## Cadmium-doped crystals that contain arsenic and their distance to the site's neighbours, substitution energy and change in volume per atom

Table entries give the distance to the site's neighbours, substitution energy and change in volume per atom for 18 cadmium-doped crystals that contain arsenic. These values come from PET-OMAD-S calculations carried out in UPET.

| crystal | crystal structure | defect | mean distance to neighbours (Å) | substitution energy (eV) | change in volume (%) |
|---|---|---|---|---|---|
| GaB2As3 | P3m1 | Cd-doped, cell of 48 atoms | 2.47 | 1.141 | 3.06 |
| AlAs | rock salt | Cd-doped, cell of 32 atoms | 2.73 | 0.757 | 1.41 |
| GaAs | zinc blende | Cd-doped, cell of 32 atoms | 2.58 | 0.911 | 1.31 |
| Ga3AlAs4 | P-43m | Cd-doped, cell of 32 atoms | 2.58 | 0.902 | 1.30 |
| Ga3Sb2As | P3m1 | Cd-doped, cell of 24 atoms | 2.68 | 0.810 | 1.23 |
| GaPd5As | P4/mmm | Cd-doped, cell of 28 atoms | 2.81 | 0.787 | 1.11 |
| GaInAs2 | R3m | Cd-doped, cell of 28 atoms | 2.63 | 0.592 | 1.08 |
| GaInAsP | R3m | Cd-doped, cell of 28 atoms | 2.59 | 0.545 | 1.04 |
| AlGa2Sb2As | P3m1 | Cd-doped, cell of 24 atoms | 2.69 | 0.829 | 0.99 |
| AlGaSbAs | Cm | Cd-doped, cell of 32 atoms | 2.67 | 0.614 | 0.96 |
| Ag3AsSe4 | I-42m | Cd-doped, cell of 32 atoms | 2.64 | -0.840 | 0.95 |
| AlGaBiAs | R3m | Cd-doped, cell of 28 atoms | 2.74 | 0.560 | 0.70 |
| LiAg2AsO4 | I-42m | Cd-doped, cell of 32 atoms | 2.26 | -0.829 | 0.66 |
| GaIn3As2P2 | Cm | Cd-doped, cell of 32 atoms | 2.56 | 0.678 | -0.21 |
| GaIn4As5 | R3m | Cd-doped, cell of 30 atoms | 2.61 | 0.673 | -0.23 |
| AlIn4Sb4As | R3m | Cd-doped, cell of 30 atoms | 2.76 | 0.495 | -0.24 |
| Al2In2Sb3As | R3m | Cd-doped, cell of 32 atoms | 2.73 | 0.376 | -0.36 |
| AlInSbAs | P3m1 | Cd-doped, cell of 36 atoms | 2.65 | 0.355 | -0.38 |

- Where the change in volume per atom is larger, the substitution energy is mostly higher too.
- The tendency does not hold for Cd-doped GaInAsP and Cd-doped GaIn3As2P2. Of the two, Cd-doped GaInAsP has the larger change in volume per atom, at 1.04 % compared with -0.21 %. Its substitution energy, however, is lower: 0.545 eV compared with 0.678 eV.
- With changes in volume per atom of 0.96 % and 0.95 %, Cd-doped AlGaSbAs and Cd-doped Ag3AsSe4 are close in change in volume per atom. In substitution energy they are far apart, at 0.614 eV and -0.840 eV.
- Averaged over the 12 crystals that contain gallium, the substitution energy is 0.754 eV. The remaining crystals average 0.052 eV.

Only neutral defects are considered. The energies assume that atoms are exchanged with the pure elements.